Listed here are 10 crystals that contain magnesium together with their mean nearest-neighbour distance and density, which were computed with PET-OMat-S using UPET. The mean atomic mass listed in the table is not a result of the calculations but follows directly from the chemical formula.

\begin{tabular}{lrrrr}
\hline
crystal & structure & mean nearest-neighbour distance (Å) & mean atomic mass (u) & density (g/cm³) \\
\hline
Li2MgIn & Heusler & 2.90 & 38.25 & 3.370 \\
MgZnTeSe & R3m & 2.57 & 74.06 & 4.326 \\
MgIn2Sn & Cmmm & 3.23 & 93.16 & 5.979 \\
Ca2MgZnI2N2 & Cmm2 & 2.31 & 56.46 & 3.687 \\
CaMgWMoO8 & I-4 & 1.90 & 39.35 & 5.258 \\
MgGaB2C2 & Pmm2 & 1.87 & 23.28 & 3.557 \\
MgZn2GaInO6 & Pm & 1.99 & 39.60 & 5.319 \\
MgCdO2 & P4/mmm & 2.29 & 42.18 & 5.818 \\
MgVPCl & P4/mmm & 2.52 & 35.42 & 3.299 \\
MgSnTeSe & R3m & 2.92 & 87.40 & 5.303 \\
\hline
\end{tabular}

The mean atomic mass and the density tend to rise together: where the mean atomic mass is higher, the density is mostly higher too. MgZnTeSe and MgZn2GaInO6 go against this: MgZnTeSe has the higher mean atomic mass of the two (74.06 u against 39.60 u), yet its density is lower (4.326 g/cm³ against 5.319 g/cm³). The lower density of MgZnTeSe compared with MgZn2GaInO6, despite its heavier atoms, follows from the space those atoms occupy: the volume per atom is 28.431 Å³ for MgZnTeSe and 12.364 Å³ for MgZn2GaInO6. Since density is mean atomic mass over volume per atom, the extra room outweighs the extra mass. Among the 3 crystals that contain oxygen, the density averages 5.465 g/cm³, whereas the others give a mean of 4.217 g/cm³.